# Table: phonon-limited resistivity at 300 K and c-axis product of resistivity and mean free path for crystals that contain boron

Below are calculated phonon-limited resistivity at 300 K and c-axis product of resistivity and mean free path for 9 crystals that contain boron. The method throughout is r2SCAN, and the code is the unnamed code.

\begin{tabular}{lrrr}
\hline
crystal & structure & resistivity from phonons at 300 K (μΩ cm) & c-axis product of resistivity and mean free path (×10⁻¹⁶ Ω m²) \\
\hline
ReB2 & P6\_3/mmc & 6.1 & 6.34 \\
NbB2 & I4\_1/amd & 9.5 & 6.72 \\
WMoB & P3m1 & 11.9 & 7.81 \\
NbVBC & P3m1 & 13.6 & 7.73 \\
YB2 & P6/mmm & 14.6 & 15.07 \\
MoB2 & I4\_1/amd & 32.7 & 10.23 \\
RuB2 & P6\_3/mmc & 35.0 & 7.52 \\
W2SiB & P-6m2 & 47.7 & 8.38 \\
OsB2 & P6\_3/mmc & 47.8 & 10.85 \\
\hline
\end{tabular}

On the whole, the phonon-limited resistivity at 300 K goes up as the c-axis product of resistivity and mean free path goes up. Expect some exceptions. An exception to watch for is YB2. Its c-axis product of resistivity and mean free path of 15.07 ×10⁻¹⁶ Ω m² is above the 8.38 ×10⁻¹⁶ Ω m² of W2SiB, and still its phonon-limited resistivity at 300 K (14.6 μΩ cm) is lower than that of W2SiB (47.7 μΩ cm). WMoB and RuB2 likewise do not follow the tendency. Although WMoB has the larger c-axis product of resistivity and mean free path of the two (7.81 ×10⁻¹⁶ Ω m² versus 7.52 ×10⁻¹⁶ Ω m²), WMoB has a lower phonon-limited resistivity at 300 K, with 11.9 μΩ cm versus 35.0 μΩ cm for RuB2.